## Table of formation energy and transverse speed of sound for crystals that contain antimony

The formation energy and transverse speed of sound below were calculated for 17 crystals that contain antimony with PET-MAD-S 1.6, using UPET. Some of these crystals exist only on paper, and calculations like these cannot tell whether all of them can be made.

```
crystal       structure  formation energy (eV/atom)  transverse speed of sound (km/s)
BaSb2            P6/mmm                       -0.82                             1.435
Al2Ga2SbAsP2         Pm                       -0.44                             3.083
AlIn2SbP2         I-4m2                       -0.37                             2.498
Ga2InSbP2          Imm2                       -0.33                             2.627
In4SbAs2P          P3m1                       -0.31                             2.147
AlIn3Sb2P2         Fmm2                       -0.29                             2.325
Ga5InSb4As2        P3m1                       -0.28                             2.367
In4GeSb2Se        I-42m                       -0.26                             1.857
Ga2In2Sb3P         Fmm2                       -0.24                             2.223
Zn2Sn2SbAsP2         P1                       -0.21                             2.543
InAu2Sb           P-6m2                       -0.15                             1.467
Nb12Bi3Sb          Fm-3                       -0.12                             2.783
Ga6SbAs3N2         P3m1                       -0.11                             2.464
Ga2In2SbN3           Pm                       -0.06                             2.524
GaBSbN           Pmn2_1                        0.03                             3.554
Hg2GeSnSb3P          P1                        0.06                             1.702
GaSb               Cmcm                        0.07                             1.839
```

- GaSb tops the table in formation energy with 0.07 eV/atom, while BaSb2 is at the bottom with -0.82 eV/atom.
- Across these crystals, transverse speed of sound and formation energy do not follow each other in any clear way.
- Crystals that contain nitrogen (3 in the table) average -0.05 eV/atom in formation energy, the rest -0.26 eV/atom.